**Mean nearest-neighbour distance and density of crystals of space group P6/mmm**

Mean nearest-neighbour distance and density of 12 crystals of space group P6/mmm, from MACE-MPA-0 calculations in MACE. Mean atomic mass follows from the formula, not from the calculations.

<table>
<tr><th>crystal</th><th>mean nearest-neighbour distance (Å)</th><th>mean atomic mass (u)</th><th>density (g/cm³)</th></tr>
<tr><td>LaZn2</td><td>2.8975</td><td>89.9</td><td>6.4</td></tr>
<tr><td>SrGa2</td><td>2.8342</td><td>75.7</td><td>4.8</td></tr>
<tr><td>BaGe5</td><td>2.7965</td><td>83.4</td><td>5.9</td></tr>
<tr><td>GdAg3Si2</td><td>2.7734</td><td>89.5</td><td>7.7</td></tr>
<tr><td>YSi2</td><td>2.6070</td><td>48.4</td><td>4.2</td></tr>
<tr><td>CaZrPd6Si4</td><td>2.5931</td><td>73.5</td><td>7.3</td></tr>
<tr><td>EuAl9Co2</td><td>2.5126</td><td>42.7</td><td>4.1</td></tr>
<tr><td>TiFe6Ge6</td><td>2.4931</td><td>63.0</td><td>7.8</td></tr>
<tr><td>FeGe</td><td>2.4559</td><td>64.2</td><td>7.5</td></tr>
<tr><td>CoGe</td><td>2.4117</td><td>65.8</td><td>8.0</td></tr>
<tr><td>YIr3B2</td><td>2.3467</td><td>114.5</td><td>14.1</td></tr>
<tr><td>YRu3B2</td><td>2.3329</td><td>69.0</td><td>8.6</td></tr>
</table>

Density tends to fall as mean nearest-neighbour distance rises in this table. An exception is LaZn2: its mean nearest-neighbour distance is larger than that of EuAl9Co2 (2.8975 Å against 2.5126 Å), yet its density is higher (6.4 g/cm³ against 4.1 g/cm³).

BaGe5 and YSi2 are a further exception: BaGe5 has the larger mean nearest-neighbour distance (2.7965 Å against 2.6070 Å), yet its density is higher (5.9 g/cm³ against 4.2 g/cm³). Mean nearest-neighbour distance ranges from 2.3329 Å for YRu3B2 to 2.8975 Å for LaZn2. The mean nearest-neighbour distance of YIr3B2 (2.3467 Å) is close to that of YRu3B2 (2.3329 Å), while their density differs clearly, 14.1 g/cm³ against 8.6 g/cm³.